Exercise: net spin moment per atom, degree of spin polarisation near the Fermi level and density of states near the Fermi level of crystals of space group P-31m

The net spin moment per atom, degree of spin polarisation near the Fermi level and density of states near the Fermi level of 8 crystals of space group P-31m are given below. These values come from calculations with HSE06 in the unnamed plane-wave code. Note on the mass column: it comes from the formula alone, not from the calculations.

| crystal | net moment per atom (μB) | mean atomic mass (u) | degree of spin polarisation (%) | DOS within 0.2 eV of the Fermi level (states/eV per atom) |
|---|---|---|---|---|
| Fe2Ir7 | 0.913 | 161.91 | 2 | 0.49 |
| Ni2Rh7 | 0.506 | 93.08 | 4 | 0.66 |
| Fe7Ni2 | 2.543 | 56.48 | 31 | 0.33 |
| Mn2Ir7 | 0.764 | 161.71 | 45 | 0.50 |
| Mn2N | 3.004 | 41.29 | 67 | 0.09 |
| CaIr2O6 | 0.444 | 57.83 | 100 | 0.30 |
| CaCo2O6 | 0.444 | 28.22 | 100 | 0.14 |
| CaRh2O6 | 0.444 | 37.99 | 100 | 0.33 |

The mean atomic mass and the density of states near the Fermi level go roughly hand in hand here. A higher mean atomic mass generally comes with a higher density of states near the Fermi level. An exception to the trend: Fe2Ir7 has a higher mean atomic mass than Ni2Rh7 (161.91 u against 93.08 u), but a lower density of states near the Fermi level (0.49 states/eV per atom against 0.66 states/eV per atom). A group series is CaCo2O6 0.14 states/eV per atom, CaRh2O6 0.33 states/eV per atom, CaIr2O6 0.30 states/eV per atom. Here one element moves down its group. The density of states near the Fermi level, however, follows no steady trend. The density of states near the Fermi level ranges from 0.09 states/eV per atom for Mn2N to 0.66 states/eV per atom for Ni2Rh7. So Ni2Rh7 has the highest value, and Mn2N has the lowest.